In the table that follows, each of 11 crystals of space group Amm2 is listed with its volume per atom, maximum zone-centre phonon frequency without LO shift and band gap, as calculated in VASP with PBEsol.

| crystal | volume per atom (Å³) | max. phonon at Γ, no LO shift (cm⁻¹) | band gap (eV) |
|---|---|---|---|
| ZnHg3TeSe2S | 27.714 | 230 | 0.00 |
| Ga3InAs4 | 24.090 | 253 | 0.00 |
| Ga4SbAs3 | 24.149 | 255 | 0.00 |
| TiTaGe2 | 16.124 | 313 | 0.00 |
| In4AsP3 | 26.084 | 316 | 0.27 |
| Ga2In2SbP3 | 24.713 | 328 | 0.00 |
| Zr2HfTiN2 | 14.645 | 573 | 0.00 |
| Ta2NbN3 | 10.653 | 591 | 0.00 |
| K2TaBiO6 | 13.710 | 700 | 0.00 |
| Zr3GeO8 | 10.909 | 790 | 2.64 |
| Na2TaNbO6 | 16.612 | 892 | 3.72 |

The maximum zone-centre phonon frequency without LO shift ranges from 230 cm⁻¹ for ZnHg3TeSe2S up to 892 cm⁻¹ for Na2TaNbO6. Broadly speaking, the crystals with a higher maximum zone-centre phonon frequency without LO shift are those with a smaller volume per atom, though the link is a tendency rather than a rule. In4AsP3 and Ga3InAs4 go against this tendency. In4AsP3 has the higher maximum zone-centre phonon frequency without LO shift (316 cm⁻¹ against 253 cm⁻¹), yet its volume per atom is larger: 26.084 Å³ against 24.090 Å³. Taking the 3 crystals that contain oxygen as one group, we find a mean maximum zone-centre phonon frequency without LO shift of 794 cm⁻¹, and for all other crystals 357 cm⁻¹. A similar maximum zone-centre phonon frequency without LO shift does not guarantee a similar volume per atom. For TiTaGe2 and In4AsP3 the maximum zone-centre phonon frequency without LO shift is 313 cm⁻¹ and 316 cm⁻¹, but the volume per atom is 16.124 Å³ and 26.084 Å³.

Band gaps calculated with PBEsol are usually smaller than measured ones.